Entries: 18 films with (001) faces. For each, density of states near the Fermi level and surface energy as calculated with PBE (FLEUR MaX-R8.1).

| crystal | crystal structure | film | DOS within 0.2 eV of the Fermi level (states/eV per atom) | surface energy (J/m²) |
|---|---|---|---|---|
| TiCu(001) | P4/nmm | 17.8 Å | 0.971 | 2.5 |
| ScP(001) | rock salt | 13.3 Å | 0.119 | 0.7 |
| HfVGe(001) | I4/mmm | 21.6 Å | 0.647 | 1.9 |
| Ti2N(001) | rutile | 7.6 Å | 0.970 | 2.7 |
| AlNi(001) | P2_13 | 6.9 Å | 0.501 | 1.8 |
| Ti2Ag(001) | I4/mmm | 18.1 Å | 1.324 | 2.8 |
| ZrHfN2(001) | I4_1/amd | 9.1 Å | 0.409 | 1.5 |
| Ir(001) | fcc | 5.8 Å | 1.244 | 2.8 |
| YBi(001) | rock salt | 15.8 Å | 0.144 | 0.5 |
| PtGe(001) | Pnma | 9.3 Å | 0.459 | 1.1 |
| VPt2(001) | Immm | 12.6 Å | 1.169 | 2.2 |
| Mn2As(001) | P4/nmm | 6.3 Å | 1.201 | 1.1 |
| Zr(001) | fcc | 11.3 Å | 1.836 | 1.4 |
| YAs(001) | rock salt | 14.6 Å | 0.096 | 0.7 |
| Au(001) | bcc | 5.0 Å | 0.276 | 1.0 |
| Ge(001) | Pm-3m | 16.3 Å | 0.474 | 0.4 |
| Mg2Ag5(001) | C2/m | 19.8 Å | 0.284 | 1.0 |
| TiN(001) | rock salt | 4.2 Å | 0.568 | 1.3 |

Range of density of states near the Fermi level: from 0.096 states/eV per atom for YAs(001) to 1.836 states/eV per atom for Zr(001). Crystals with a higher surface energy mostly have a higher density of states near the Fermi level as well. Exception: Ti2N(001) has the higher surface energy (2.7 J/m² vs 1.4 J/m² for Zr(001)), but its density of states near the Fermi level is lower (0.970 states/eV per atom vs 1.836 states/eV per atom).